The lattice parameter a and density given here for 10 crystals of space group P-6m2 that contain nitrogen came from optB88-vdW calculations run in VASP. Mean atomic masses were taken from the formulas, not from the calculations.

```
crystal    mean atomic mass (u)  a (Å)  density (g/cm³)
ZrHf3N4                      85   3.16           12.023
ZrMo3N4                      54   2.96            8.486
GaB5Sb3N3                    44   3.37            4.597
TiNbN2                       42   2.95            6.660
B2SbN                        39   3.37            4.100
V2CN                         32   3.42            5.127
Ti2CN                        30   3.55            4.347
B2AsN                        28   3.06            3.347
ScBN2                        21   3.22            3.131
B2PN                         17   2.92            2.206
```

- Where the density was higher, the mean atomic mass was mostly higher too.
- Not every pair followed it. TiNbN2 had a higher density than GaB5Sb3N3 (6.660 g/cm³ against 4.597 g/cm³), but a mean atomic mass of 42 u, which was lower than the 44 u of GaB5Sb3N3.
- The lower density of GaB5Sb3N3 comes entirely from the space its atoms occupy. Its volume per atom is 16.0 Å³, compared with 10.5 Å³ for TiNbN2, and this more than offsets its heavier atoms.
- The series B2PN 2.206 g/cm³, B2AsN 3.347 g/cm³, B2SbN 4.100 g/cm³ differed in only one element, taken from successive rows of one group, and its density increased step by step.